### Calculated lattice parameter b, density and mean nearest-neighbour distance of crystals of space group Pm that contain tin

For 9 crystals of space group Pm that contain tin, we report the lattice parameter b, density and mean nearest-neighbour distance as obtained from calculations with r2SCAN+D3(BJ), run in VASP. The column with the mean atomic mass is taken from the formula of each crystal rather than from the calculations.

```
crystal	mean atomic mass (u)	b (Å)	density (g/cm³)	mean nearest-neighbour distance (Å)
HfSnTe3S	118.68	3.8524	6.439	2.721
Sn4Te5S3	100.75	3.9432	5.781	2.747
HfSnSe3S	94.36	3.7327	6.201	2.613
Cu3Ag3Sn2	93.96	4.4898	9.660	2.748
ZrSnSe3S	79.82	3.7540	5.190	2.609
Sn4Se3S5	72.67	3.7239	4.967	2.604
TiSnSe3S	72.59	3.6385	5.110	2.537
CdSn5O6	66.83	3.8303	6.515	2.159
ZnCd2SnO4	59.11	3.4197	6.694	2.048
```

In general, the lattice parameter b follows the mean nearest-neighbour distance: where the mean nearest-neighbour distance is larger, the lattice parameter b is usually larger too. An example that runs the other way is HfSnSe3S, whose mean nearest-neighbour distance of 2.613 Å is larger than the 2.159 Å of CdSn5O6, while its lattice parameter b, 3.7327 Å, is smaller than the 3.8303 Å found for CdSn5O6.

The lattice parameter b follows no single direction through the series TiSnSe3S 3.6385 Å, ZrSnSe3S 3.7540 Å, HfSnSe3S 3.7327 Å, in which only one element changes, going down its group. The lattice parameter b ranges from 3.4197 Å for ZnCd2SnO4 up to 4.4898 Å for Cu3Ag3Sn2.